**Values of band gap, density and mean nearest-neighbour distance for crystals that contain strontium**

Calculations with RPBE, performed in SIESTA, provide the band gap, density and mean nearest-neighbour distance of the 11 crystals that contain strontium shown below. Unlike the other columns, the mean atomic mass is derived from the formula rather than from the calculations.

```
crystal,structure,mean atomic mass (u),band gap (eV),density (g/cm³),mean nearest-neighbour distance (Å)
SrN2,I4/mmm,39,0.00,3.929,1.71
SrAs2O6,P-31m,37,2.81,4.532,1.98
Ba2SrTi3O9,P3m1,43,2.65,5.281,2.05
Sr2ZrTiO6,Pmm2,41,2.46,4.853,2.11
Sr3ZrTi2O9,Cmmm,40,2.05,4.937,2.14
SrTi2PbO6,P4/mmm,49,1.81,6.372,2.15
SrHfO3,cubic perovskite,63,3.72,7.169,2.26
SrZrO3,cubic perovskite,45,3.21,5.053,2.28
SrNi2As2,I4/mmm,71,0.00,6.084,2.60
Ba3SrO4,Pm-3m,70,2.48,5.409,2.79
SrCd,CsCl type,100,0.00,5.018,3.50
```

The highest density belongs to SrHfO3 (7.169 g/cm³), the lowest to SrN2 (3.929 g/cm³). Crystals with a higher mean atomic mass generally have a higher density as well. The tendency does not hold for SrCd and SrTi2PbO6: SrCd has the higher mean atomic mass of the two, 100 u against 49 u, but its density, 5.018 g/cm³, is lower than that of SrTi2PbO6, 6.372 g/cm³. Volume per atom explains why SrCd is less dense than SrTi2PbO6 even with heavier atoms. The values are 33.10 Å³ for SrCd and 12.68 Å³ for SrTi2PbO6.